For 12 crystals that contain lithium, the effective electron mass, maximum zone-centre phonon frequency without LO shift and static permittivity come from calculations with r2SCAN in the unnamed plane-wave code. The table collects them.

```
crystal       structure  electron mass (mₑ)  max. phonon at Γ, no LO shift (cm⁻¹)  static relative permittivity
Li3TaO4          Pmn2_1                 0.7                                 847.6                           6.1
Li2PNO2          Cmc2_1                 0.6                                1108.8                           6.3
LiYS2             I-42d                 0.8                                 322.8                           7.0
Li2S       antifluorite                 0.4                                 379.9                           7.2
LiGaSeS      I2_12_12_1                 0.3                                 360.8                           7.7
LiGaSnS4            I-4                 0.4                                 364.7                           7.9
Cs2LiYCl6         Fm-3m                 1.4                                 281.2                           9.4
LiAsO3              R-3                 0.5                                 741.7                          10.1
Li4HN            I4_1/a                 0.5                                 903.8                          10.9
LiBiO3              R-3                 0.4                                 562.9                          13.3
RbLiSe     half-Heusler                 0.3                                 148.7                          14.1
Li2HCl             R-3m                 0.5                                 766.4                          21.0
```

In this table, the effective electron mass and the maximum zone-centre phonon frequency without LO shift show no clear relation.